### Crystals of two elements: calculated density and mean nearest-neighbour distance

For 7 crystals of two elements, the table reports the density and mean nearest-neighbour distance. All entries come from rVV10 calculations that we run in VASP.

```
crystal  structure  density (g/cm³)  mean nearest-neighbour distance (Å)
ScPt     CsCl type             10.8                                2.879
V3Si         Pm-3n              5.7                                2.428
ScCu     CsCl type              5.2                                2.827
GeSe           R3m              5.1                                2.698
V3Ni         Pm-3n              6.8                                2.414
NbS2     CdI2 type              4.4                                2.504
ZrS2     CdI2 type              3.7                                2.590
```

The largest mean nearest-neighbour distance belongs to ScPt (2.879 Å) and the smallest mean nearest-neighbour distance to V3Ni (2.414 Å). We find no clear trend linking the density to the mean nearest-neighbour distance across these crystals.